Table of films that contain nitrogen with computed surface energy and mean nearest-neighbour distance

For 7 films that contain nitrogen, we calculated surface energy and mean nearest-neighbour distance with PET-MAD-S 1.6 as implemented in UPET, and the results are collected below.

| crystal | crystal structure | film | surface energy (J/m²) | mean nearest-neighbour distance (Å) |
|---|---|---|---|---|
| Sr2N(11-20) | R-3m | 3.9 Å | 0.4 | 2.35 |
| Sc3InN4(11-20) | R-3m | 4.8 Å | 2.9 | 2.15 |
| TaNb3N4(100) | Imm2 | 7.4 Å | 2.6 | 2.12 |
| Ti4VN5(001) | Immm | 7.4 Å | 3.0 | 2.02 |
| AlIn3N4(11-20) | P3m1 | 3.4 Å | 1.2 | 1.95 |
| GaInN2(11-20) | P3m1 | 6.6 Å | 1.4 | 1.94 |
| Al4N3F3(100) | C2 | 8.2 Å | 1.0 | 1.84 |

For the mean nearest-neighbour distance, the extremes are Sr2N(11-20) (2.35 Å) and Al4N3F3(100) (1.84 Å). Knowing the mean nearest-neighbour distance of a crystal here tells you little about its surface energy.